Computed formation energy and volume per atom across crystals that contain selenium

For this screening we calculated the formation energy and volume per atom of 7 crystals that contain selenium using r2SCAN+rVV10 as implemented in VASP, and the results are collected in the table. The mean atomic mass listed for each crystal is fixed by its formula and is not an outcome of the calculations.

| crystal | structure | mean atomic mass (u) | formation energy (eV/atom) | volume per atom (Å³) |
|---|---|---|---|---|
| VWSe2S2 | P3m1 | 76.1 | -0.705 | 19.2 |
| WMo3Se8 | Imm2 | 92.0 | -0.716 | 20.7 |
| PtSn3Se8 | P-3m1 | 98.6 | -0.436 | 25.1 |
| V3WTe7Se | Pm | 109.1 | -0.322 | 24.2 |
| HfSnSe | P4/nmm | 125.4 | -0.813 | 21.5 |
| Ta2Mo2Te7Se | Pm | 127.2 | -0.391 | 25.8 |
| Bi4SeS | P-3m1 | 157.8 | -0.192 | 30.0 |

Bi4SeS stands out with the highest formation energy in the table (-0.192 eV/atom), and HfSnSe has the lowest formation energy (-0.813 eV/atom). Sorting the table by volume per atom shows that the formation energy mostly increases along with it, in the sense that a larger volume per atom tends to go with a higher formation energy. Not every crystal fits, though. HfSnSe has a volume per atom of 21.5 Å³ against 19.2 Å³ for VWSe2S2, but its formation energy, at -0.813 eV/atom, is lower than the -0.705 eV/atom of VWSe2S2.